Films with (100) faces that contain oxygen: calculated minimum direct gap, electron affinity and ionisation energy

For 8 films with (100) faces that contain oxygen, the minimum direct gap, electron affinity and ionisation energy given below were calculated with vdW-DF-C09 using SIESTA 5.4.2. A relaxation with PBEsol preceded these calculations and fixed the structures.

```
crystal,crystal structure,film,minimum direct gap (eV),electron affinity (eV),ionisation energy (eV)
MgSiO3(100),–,"12 Å, O at the surface",4.7,3.3,7.821
SrHfO3(100),I4/mcm,8.6 Å,3.8,2.1,5.833
SiGeO4(100),P-42_1m,8.6 Å,2.8,5.6,8.392
YNbO4(100),P2_1,10.2 Å,2.7,4.0,6.701
Mg2Si2SO5(100),–,"12 Å, S at the surface",2.5,3.4,5.906
In2O3(100),Pbcn,4.0 Å,0.9,5.2,6.055
Mg2Si2SeO5(100),–,"12 Å, Se at the surface",0.8,3.3,4.160
Ba2SnPbO6(100),–,"9 Å, O at the surface",0.4,5.4,5.758
```

A larger minimum direct gap tends to go with a higher ionisation energy in this table. For SrHfO3(100) and YNbO4(100), the minimum direct gap is 3.8 eV and 2.7 eV, and the ionisation energy is 5.833 eV and 6.701 eV. Here the crystal with the larger minimum direct gap has the lower ionisation energy, against the tendency.